Listed: elastic constant C44 and shear modulus of 14 crystals of space group R-3m that contain oxygen. All values were calculated with PBEsol in Quantum ESPRESSO 7.5.

```
crystal    C44 (GPa)  shear modulus (GPa)
ScGaCu2O4      23.79                   51
GaInCu2O4      22.86                   44
Zn3CdO4        58.32                   60
Al2CO         107.30                  128
NiO           100.46                   74
Ba2CuClO2      13.77                   15
LiInO2         33.48                   49
MgZnO2         69.15                   85
KRhO2          60.71                   73
NaLiCo2O4      66.21                   91
Ba2CaB2O6      16.09                   20
CaMgO2         89.17                   87
LiGaO2         53.46                   82
Ba2AuClO2      11.41                   14
```

A higher elastic constant C44 tends to go with a higher shear modulus, though not in every case. Against the tendency, the shear modulus of NiO is lower than that of NaLiCo2O4 (74 GPa against 91 GPa), although NiO has the higher elastic constant C44 (100.46 GPa against 66.21 GPa). A mean elastic constant C44 of 13.76 GPa is found for the 3 crystals that contain barium, against 62.26 GPa for the rest. Elastic constant C44: maximum for Al2CO (107.30 GPa), minimum for Ba2AuClO2 (11.41 GPa).